### Table of volume per atom, density and formation energy for crystals of space group Cm

This table holds calculated volume per atom, density and formation energy for 20 crystals of space group Cm. The calculations used PBEsol and were run in VASP 6.6.1. Unlike the other columns, the mean atomic mass follows from the formula alone and needs no calculation.

```
crystal,volume per atom (Å³),density (g/cm³),mean atomic mass (u),formation energy (eV/atom)
Al3In3Sb4As2,29.538,5.0,88.52,-0.12
TaNbSe5,28.264,5.6,95.53,-0.37
ZrHfN2O,11.808,8.8,62.75,-2.30
Au3SiSn3,22.143,10.4,139.30,-0.11
Si3Ge5Sn4,25.674,5.0,76.85,0.08
Mg5CdTe6,33.551,4.1,83.29,-0.75
In2Se2S,27.596,5.1,83.93,-0.49
Ga4B2Sb3N3,16.360,6.0,58.98,0.03
Mg4GeSnSe4O4,20.644,3.8,47.75,-1.45
LaScTi2O6,11.948,5.2,37.56,-3.15
Ga5AsP4,20.563,4.4,54.74,-0.38
In2AsP,26.771,5.2,83.88,-0.20
Lu2TaAsO8,11.872,8.6,61.15,-2.73
TaNbW2S7O,18.047,6.8,73.50,-0.89
MgIn2Sb,25.441,6.1,93.93,-0.07
Ge3PbSe4,23.729,6.5,92.62,-0.29
CoNi2PdSi8,13.483,5.2,42.28,-0.46
Cd4HgTeSe4,29.503,6.2,109.37,-0.44
GaIn3P4,23.993,4.7,67.26,-0.24
AlGaAsP,21.524,3.9,50.65,-0.42
```

- The largest volume per atom in the table belongs to Mg5CdTe6 (33.551 Å³), the smallest to ZrHfN2O (11.808 Å³).
- Where the mean atomic mass is higher, the volume per atom is mostly larger too.
- Against this trend, Au3SiSn3 has a volume per atom of 22.143 Å³, which is smaller than the 33.551 Å³ of Mg5CdTe6, although its mean atomic mass of 139.30 u is higher than the 83.29 u of Mg5CdTe6.
- The same kind of exception appears when I compare ZrHfN2O with Mg4GeSnSe4O4. The mean atomic mass of ZrHfN2O is 62.75 u and that of Mg4GeSnSe4O4 is 47.75 u, so ZrHfN2O has the higher mean atomic mass. Even so, the volume per atom of ZrHfN2O (11.808 Å³) is smaller than that of Mg4GeSnSe4O4 (20.644 Å³).
- I split the table into the 5 crystals that contain oxygen and the others. The mean volume per atom is 14.864 Å³ in the first group and 24.542 Å³ in the second.